### Calculated maximum shift of a host atom and outward shift of the neighbours for point defects in crystals that contain carbon

For 13 point defects in crystals that contain carbon we computed the maximum shift of a host atom and outward shift of the neighbours with PBEsol in VASP, and the results are collected in the table.

| crystal | crystal structure | defect | max. shift of a host atom (Å) | mean outward shift of neighbours (Å) |
|---|---|---|---|---|
| Si4GeC3 | P-43m | Si vacancy, cell of 31 atoms | 1.745 | −0.42 |
| SiPbC2 | P3m1 | Si vacancy (site 2 of 3), cell of 35 atoms | 0.654 | 0.42 |
| Si6GeC5 | Pmm2 | C-on-Si antisite (site 2 of 4), cell of 48 atoms | 0.349 | −0.26 |
| Si5C | P-6m2 | Si-on-C antisite, cell of 36 atoms | 0.325 | 0.32 |
| Si7C | P-4m2 | Si-on-C antisite, cell of 32 atoms | 0.296 | 0.29 |
| ZrSiC2 | R3m | Si-on-Zr antisite, cell of 28 atoms | 0.249 | −0.19 |
| MoSi4C5 | P3m1 | Si vacancy (site 4 of 4), cell of 39 atoms | 0.240 | 0.19 |
| WSiC2 | P6_3mc | W-on-Si antisite, cell of 32 atoms | 0.161 | 0.08 |
| Hf2TiCN2 | P-3m1 | Hf vacancy, cell of 23 atoms | 0.115 | 0.08 |
| Ti2GeC | P6_3/mmc | C vacancy, cell of 31 atoms | 0.056 | 0.06 |
| HfTa2C3 | P-3m1 | C vacancy (next to 6 Ta), cell of 23 atoms | 0.052 | 0.05 |
| Ta2C | CdI2 type | C vacancy, cell of 26 atoms | 0.036 | 0.03 |
| ZrHfCN | R3m | N-on-C antisite, cell of 28 atoms | 0.012 | 0.01 |

In the outward shift of the neighbours column the two ends are the Si vacancy in SiPbC2 and the Si vacancy in Si4GeC3: the Si vacancy in SiPbC2 has the largest outward shift of the neighbours with 0.42 Å, and the Si vacancy in Si4GeC3 the smallest outward shift of the neighbours with −0.42 Å. The maximum shift of a host atom does not follow the outward shift of the neighbours in any clear way across these crystals.